Films with (111) faces that contain iron: net spin moment per atom and density of states near the Fermi level

For 7 films with (111) faces that contain iron we calculated the net spin moment per atom and density of states near the Fermi level with LDA, using SIESTA, and collected the results in the table below. All crystal structures were first relaxed with PBE, and the calculations were then done on those structures.

```
crystal         crystal structure                     film  net moment per atom (μB)  DOS within 0.2 eV of the Fermi level (states/eV per atom)
Mn3Ga2Fe3(111)                  –   8 Å, Mn at the surface                       2.0                                                        1.3
GaFe3(111)                      –   8 Å, Fe at the surface                       1.8                                                        1.0
Fe(111)                       bcc                    8.2 Å                       2.5                                                        1.2
Ga2Fe3Ni3(111)                  –   8 Å, Ni at the surface                       1.1                                                        0.9
Ga2Fe3Pt3(111)                  –   8 Å, Pt at the surface                       1.0                                                        0.8
Ta9Fe2(111)                     –  10 Å, Fe at the surface                       0.2                                                        1.4
FeNi3(111)             Cu3Au type                    4.1 Å                       1.2                                                        1.3
```

Within this set, there is no clear link between density of states near the Fermi level and net spin moment per atom. The 4 crystals that contain gallium have a mean density of states near the Fermi level of 1.0 states/eV per atom. The others have a mean of 1.3 states/eV per atom.